Below are 11 single layers. For each one, the table gives minimum direct gap and electron affinity. The values come from HSEsol calculations in VASP. Before these calculations, the structures had been relaxed with PBE+D3(BJ).

\begin{tabular}{lrr}
\hline
crystal & minimum direct gap (eV) & electron affinity (eV) \\
\hline
MgAl2H8 & 6.0 & 2.79 \\
AuI & 2.9 & 2.96 \\
CuAgI2 & 3.0 & 3.02 \\
GaSe & 3.0 & 3.53 \\
GaS & 3.6 & 3.62 \\
GaTe & 2.6 & 3.63 \\
AsP & 1.4 & 3.74 \\
ZrNCl & 3.2 & 4.50 \\
CdF2 & 5.8 & 4.59 \\
NaBiCl4 & 3.9 & 4.62 \\
ZrS2 & 2.5 & 5.13 \\
\hline
\end{tabular}

The largest electron affinity in the table belongs to ZrS2. The smallest belongs to MgAl2H8. In this table, minimum direct gap and electron affinity show no clear relation.